The table below lists the minimum direct gap and effective electron mass of 8 crystals of four elements, all calculated with PBE+D3(BJ) in GPAW. Before these calculations, all structures had been relaxed with PBE.

| crystal | structure | minimum direct gap (eV) | electron mass (mₑ) |
|---|---|---|---|
| AlIn2As2P | Cm | 0.46 | 0.04 |
| AlGa7As5P3 | Cm | 0.80 | 0.06 |
| AlGaInP3 | Imm2 | 1.41 | 0.13 |
| MgZn2SeS2 | I-4m2 | 1.88 | 0.17 |
| AlCuAsBr | I2_12_12_1 | 1.14 | 0.17 |
| SiGePbN4 | Pm | 0.54 | 0.25 |
| Al2GaInO6 | Cm | 2.02 | 0.28 |
| ZnAl4CdO8 | F-43m | 3.10 | 0.32 |

On the whole, a larger effective electron mass goes along with a larger minimum direct gap in this set. One pair that goes against the trend is SiGePbN4 and AlGaInP3. The effective electron mass is 0.25 mₑ for SiGePbN4 and 0.13 mₑ for AlGaInP3, while the minimum direct gap is 0.54 eV and 1.41 eV, so the minimum direct gap of SiGePbN4 is smaller despite its larger effective electron mass. Averaged over the 3 entries that contain phosphorus, the effective electron mass is 0.08 mₑ, while the remaining crystals average 0.24 mₑ. The effective electron mass spans from 0.04 mₑ for AlIn2As2P up to 0.32 mₑ for ZnAl4CdO8.

Whether all of these crystals can actually be made is not something these calculations can answer, and some have so far existed only on paper.